Crystals that contain silicon: density and volume per atom

All values in the table are calculated results: the density and volume per atom of 14 crystals that contain silicon, obtained with PBE in VASP.

```
crystal	density (g/cm³)	volume per atom (Å³)
Hf3Si2O (P-6m2)	10.16	16.55
PdIrSi4 (P4/mmm)	7.24	15.72
HfSi2O6 (P-3m1)	6.73	9.07
Nb4Si (Pm-3m)	6.58	20.16
Ru2SiGe3 (P4/mmm)	6.29	19.72
Zr3Si2F (R-3m)	5.67	17.03
MoSi3 (Im-3m)	4.50	16.63
Ga2SiS (P2_1)	3.70	22.41
Si2C (I4/mcm)	3.29	11.49
Al2SiF2 (P-3m1)	2.91	13.69
Si2Br3 (P-3m1)	2.81	34.95
Ca3Si (Cu3Au type)	2.18	28.25
LiSi2B3 (R-3m)	2.18	12.15
Li3Si2N (P-3m1)	1.95	12.92
```

For these crystals, the density does not follow the volume per atom in any obvious way. To get the density, we divide the mean atomic mass (in u) by the volume per atom (in Å³) and multiply by 1.6605 to convert to g/cm³. The density ranges from 1.95 g/cm³ for Li3Si2N up to 10.16 g/cm³ for Hf3Si2O. The densities here are likely a little low, since PBE usually gives volumes a little larger than measured.